### A table of refractive index, static permittivity, maximum zone-centre phonon frequency without LO shift and formation energy for crystals that contain calcium

Each row of the table is one of 6 crystals that contain calcium, and the columns give the refractive index, static permittivity, maximum zone-centre phonon frequency without LO shift and formation energy. These numbers were not measured but calculated, with PBEsol in the unnamed code.

| crystal | long-wavelength refractive index | static relative permittivity | max. phonon at Γ, no LO shift (cm⁻¹) | formation energy (eV/atom) |
|---|---|---|---|---|
| CaZnO2 (P-4m2) | 2.14 | 11.3 | 477 | -2.1169 |
| Ca4ClF7 (Pm) | 1.56 | 8.8 | 415 | -3.6751 |
| CaMgSi2O6 (C2/c) | 1.75 | 8.6 | 1044 | -3.0078 |
| CaV2O6 (C2/m) | 1.97 | 11.2 | 993 | -2.6565 |
| SrCaO2 (P-3m1) | 2.00 | 14.8 | 512 | -2.7988 |
| Ca2SiO4 (I4/mmm) | 1.95 | 16.1 | 737 | -3.0349 |

The refractive index and the formation energy tend to go together here. In most cases, a crystal whose refractive index is higher also has a formation energy that is higher, although there can be exceptions. SrCaO2 does not follow this pattern. Its refractive index of 2.00 is higher than the 1.97 of CaV2O6, yet its formation energy, -2.7988 eV/atom, is lower than that of CaV2O6 (-2.6565 eV/atom). The crystal with the highest formation energy is CaZnO2 (-2.1169 eV/atom), and the one with the lowest formation energy is Ca4ClF7 (-3.6751 eV/atom).